**Distance to the site's neighbours, density of states near the Fermi level and change in volume per atom in point defects in crystals that contain germanium**

I ran LDA calculations in SIESTA for 10 point defects in crystals that contain germanium, and the table collects the resulting distance to the site's neighbours, density of states near the Fermi level and change in volume per atom.

```
crystal	crystal structure	defect	mean distance to neighbours (Å)	DOS within 0.4 eV of the Fermi level (states/eV per atom)	change in volume (%)
LiPd2Ge	Heusler	25% Al	2.57	0.43	-0.572
GeSn3C2	P3m1	8.33% B	2.26	0.12	0.270
GeSn	zinc blende	25% In	2.61	0.30	-0.318
Ge7Sn3	Cm	11.1% Sb	2.74	0.12	0.906
HgGeSb2	R3m	25% Si	2.51	0.32	-8.784
Ca2Cd6SiGe	P4mm	16.7% In	2.92	0.36	1.503
Si5Ge4Sn	R3m	25% Sb	2.61	0.35	5.293
Ge3Sn	R3m	4.76% P	2.47	0.16	0.148
SiGe2C	R3m	14.3% S	2.21	0.18	5.202
GaGe2SbTe5	P3m1	5% As	2.51	0.32	-0.941
```

The largest change in volume per atom in the table belongs to Si5Ge4Sn with 25% Sb, at 5.293 %, and the smallest to HgGeSb2 with 25% Si, at -8.784 %. Knowing the distance to the site's neighbours of a crystal in this table does not help much in guessing its change in volume per atom.